# Lattice parameter a, density of states near the Fermi level and formation energy for crystals of space group P-6m2 that contain nitrogen

The lattice parameter a, density of states near the Fermi level and formation energy given here for 6 crystals of space group P-6m2 that contain nitrogen come from MS2 calculations in VASP.

```
crystal,a (Å),DOS within 0.2 eV of the Fermi level (states/eV per atom),formation energy (eV/atom)
TiNbN2,2.9208,0.63,-1.388
TaNbN2,2.9359,0.05,-1.241
NbVN2,2.8499,0.12,-1.215
Al3WN4,2.8172,0.16,-0.796
NbCrN2,2.8565,0.48,-0.719
WMo3N4,2.8427,0.33,-0.412
```

As a rule, the lattice parameter a is smaller where the formation energy is higher. TaNbN2 and TiNbN2 run against the tendency. TaNbN2 has the higher formation energy, -1.241 eV/atom against -1.388 eV/atom, yet the larger lattice parameter a, 2.9359 Å against 2.9208 Å. The lattice parameter a is largest for TaNbN2 and smallest for Al3WN4, at 2.9359 Å and 2.8172 Å.